We calculated the formation energy, shear modulus and transverse speed of sound of 18 crystals that contain silicon with MACE-MPA-0+D3(BJ), using MACE 0.3.16, and the results are given below. The mean atomic mass came from the formula, not from the calculations.

```
crystal              formation energy (eV/atom)  mean atomic mass (u)  shear modulus (GPa)  transverse speed of sound (km/s)
Si7SnC8 (Cm)                            -0.1556                  25.7                142.9                             6.055
Mg2SiGeN4 (I-4)                         -1.0366                  25.7                 90.8                             4.882
SiGe2SnO8 (Imm2)                        -2.0861                  35.0                125.5                             4.605
TiSiC2 (P3m1)                           -0.1304                  25.0                 69.6                             4.400
Si2PbN4 (Imma)                          -0.1948                  45.6                128.6                             4.232
Be2SiGeP4 (I-4)                         -0.3288                  30.3                 54.2                             4.221
Ca6SiGeO2 (Fm-3m)                       -1.6798                  37.3                 46.9                             3.982
LuTaSi2O8 (I-4)                         -3.1836                  45.0                107.4                             3.757
Zr5HfSi2O16 (I-4m2)                     -3.4492                  39.4                 85.2                             3.748
YScSiGeO7 (P1)                          -3.1114                  31.5                 53.0                             3.599
Mg6SiGe2 (Immm)                         -0.2306                  35.5                 36.8                             3.594
NiRuSi2 (P2_1)                          -0.6808                  54.0                 96.4                             3.557
Ca3MgSi2 (Pn-3m)                        -0.3515                  33.5                 23.0                             3.348
Si4GeSnO12 (C2)                         -2.5541                  27.5                 33.3                             3.141
SiGe2Sn3N8 (Pm)                         -0.1544                  45.8                 42.1                             2.803
Hf3Si3N8 (Pm)                           -1.2914                  52.3                 33.3                             2.246
SiGeSn2O8 (C2)                          -1.9565                  38.8                 13.9                             1.866
ZnAg2SiSO3 (Pc)                         -1.3110                  48.7                 17.2                             1.756
```

- Crystals with a higher transverse speed of sound mostly had a higher shear modulus as well.
- This did not hold for Ca6SiGeO2 and NiRuSi2. Ca6SiGeO2 had a higher transverse speed of sound (3.982 km/s, against 3.557 km/s for NiRuSi2), and yet its shear modulus was lower: 46.9 GPa against 96.4 GPa.
- Mg6SiGe2 (3.594 km/s) and NiRuSi2 (3.557 km/s) were close in transverse speed of sound but far apart in shear modulus, at 36.8 GPa and 96.4 GPa.
- The lowest shear modulus in the table belonged to SiGeSn2O8 (13.9 GPa), the highest to Si7SnC8 (142.9 GPa).